**Computed minimum optical phonon frequency and mean nearest-neighbour distance of some crystals that contain sulfur**

Here we compare 7 crystals that contain sulfur by their minimum optical phonon frequency and mean nearest-neighbour distance. The values are not measured but calculated, with SevenNet-0 in SevenNet 0.13.0.

```
crystal,structure,min. optical phonon at Γ (cm⁻¹),mean nearest-neighbour distance (Å)
PbSO4,Pmn2_1,32.6,1.661
SiGeSnS6,P2,-68.7,2.201
Ag2HgGeSe2S2,Fmm2,20.9,2.429
MgZnCd2S4,R3m,37.9,2.452
TiSnS4,Imma,48.5,2.473
ZrS2,Fd-3m,49.4,2.582
Rb2S,antifluorite,66.4,3.394
```

Crystals with a higher minimum optical phonon frequency mostly have a larger mean nearest-neighbour distance as well. An exception is PbSO4: its minimum optical phonon frequency is higher than that of SiGeSnS6 (32.6 cm⁻¹ against -68.7 cm⁻¹), yet its mean nearest-neighbour distance is smaller (1.661 Å against 2.201 Å). No crystal in the table exceeds Rb2S in mean nearest-neighbour distance, which reaches 3.394 Å there, and none falls below PbSO4, at 1.661 Å. Frequencies listed with a minus sign are imaginary frequencies. Where one appears, the structure is not stable in the form given. Calculations of this kind do not show whether all of these crystals can actually be made, and some of them exist only on paper.